# Minimum optical phonon frequency and elastic constant C44 of crystals of space group P3m1

Here are minimum optical phonon frequency and elastic constant C44 of 10 crystals of space group P3m1. Every number comes from a PET-OMat-S calculation in UPET.

```
crystal,min. optical phonon at Γ (cm⁻¹),C44 (GPa)
HfSi2C3,93.91,30.31
Al4Ni3Cu2Ru,74.70,41.02
Si5PbC6,67.45,106.97
In2CoNi2,59.53,27.64
CuAu2Sn,57.30,20.71
CdZnS2,55.57,20.75
GaInAsP,49.71,26.84
In3Co3Ni2Pd4,30.22,12.86
Al2BiP,26.78,24.72
Mg6Cd2Se3S5,24.78,15.62
```

- The minimum optical phonon frequency of HfSi2C3 is the highest in the set (93.91 cm⁻¹), and that of Mg6Cd2Se3S5 is the lowest (24.78 cm⁻¹).
- There is a positive tendency between minimum optical phonon frequency and elastic constant C44. Where the minimum optical phonon frequency is higher, the elastic constant C44 is mostly higher too.
- HfSi2C3 and Si5PbC6 do not fit the tendency. The minimum optical phonon frequency of HfSi2C3 is higher (93.91 cm⁻¹ against 67.45 cm⁻¹), while its elastic constant C44 is lower (30.31 GPa against 106.97 GPa).
- Another case of this kind concerns CuAu2Sn and GaInAsP. Of the two, CuAu2Sn has the higher minimum optical phonon frequency, 57.30 cm⁻¹ as opposed to 49.71 cm⁻¹, whereas its elastic constant C44 is lower: 20.71 GPa against 26.84 GPa for GaInAsP.

Keep in mind that a calculation like this says nothing about whether each crystal can actually be made, and some are purely hypothetical.